Crystals that contain oxygen, calculated band gap, density and mean nearest-neighbour distance

Listed here are 13 crystals that contain oxygen and their band gap, density and mean nearest-neighbour distance, each value calculated by VASP with PBEsol.

| crystal | band gap (eV) | density (g/cm³) | mean nearest-neighbour distance (Å) |
|---|---|---|---|
| SnC2O6 (C2) | 2.7 | 4.46 | 1.45 |
| Li2CO3 (C2/m) | 4.4 | 2.31 | 1.55 |
| NaCa2LiSi2H2O8 (P1) | 4.7 | 2.75 | 1.61 |
| Li2Ge2O5 (Ccc2) | 3.4 | 3.50 | 1.78 |
| CaLi2Nb2O7 (Cmcm) | 2.0 | 4.27 | 1.97 |
| ZrNb2GeO8 (Pmm2) | 0.0 | 6.21 | 2.00 |
| LiMg14BiO16 (P4/mmm) | 2.4 | 4.24 | 2.05 |
| SrZrTiPbO6 (Pmm2) | 2.3 | 6.60 | 2.06 |
| SrHfO2 (R3m) | 0.4 | 6.79 | 2.12 |
| KNaTa2O6 (Pmm2) | 2.2 | 6.90 | 2.14 |
| HfTi3Se5O3 (Pmm2) | 0.0 | 5.67 | 2.15 |
| Sr3HfNb2O9 (P-3m1) | 0.0 | 6.46 | 2.18 |
| K6CuAuO2 (P-6m2) | 0.9 | 2.90 | 2.74 |

Crystals with a larger band gap mostly have a smaller mean nearest-neighbour distance, with some exceptions. Compare KNaTa2O6 and ZrNb2GeO8. KNaTa2O6 has a larger band gap (2.2 eV vs 0.0 eV), but its mean nearest-neighbour distance is larger: 2.14 Å vs 2.00 Å. The same holds for NaCa2LiSi2H2O8 and SnC2O6, with 4.7 eV and 2.7 eV for band gap, and 1.61 Å and 1.45 Å for mean nearest-neighbour distance. So NaCa2LiSi2H2O8 combines the larger band gap with the larger mean nearest-neighbour distance. Of all entries, K6CuAuO2 has the largest mean nearest-neighbour distance, 2.74 Å, and SnC2O6 the smallest mean nearest-neighbour distance, 1.45 Å.